Table of ionisation energy and maximum atomic spin moment for sheets that contain bromine

For 12 sheets that contain bromine, ionisation energy and maximum atomic spin moment were calculated with rev-vdW-DF2 in VASP and are given in the table.

| crystal | form | ionisation energy (eV) | max. spin moment of an atom (μB) |
|---|---|---|---|
| FeBr3 | 2 layers | 6.55 | 3.7 |
| CrFeBr6 | single layer | 6.55 | 3.7 |
| NiSnBr6 | 2 layers | 6.53 | 1.3 |
| Ni2BrCl3 | single layer | 6.39 | 1.4 |
| CrBr3 | single layer | 6.38 | 2.9 |
| CdNi2Br6 | single layer | 6.31 | 1.4 |
| MnZnBr4 | single layer | 6.10 | 4.4 |
| CrGaS2Br2 | single layer | 6.05 | 2.8 |
| CoBr2 | parallel, Br over Co | 6.05 | 2.4 |
| CrSBr | 2 layers | 5.88 | 2.9 |
| Cu2ReBr6 | 2 layers | 5.73 | 2.2 |
| CrBrO | single layer | 5.41 | 2.8 |

Sorting by maximum atomic spin moment gave no clear order in ionisation energy. The largest maximum atomic spin moment was found for MnZnBr4, at 4.4 μB. The smallest maximum atomic spin moment was that of NiSnBr6, at 1.3 μB. A mean maximum atomic spin moment of 1.4 μB was found for the 3 crystals that contain nickel, and of 3.1 μB for the others.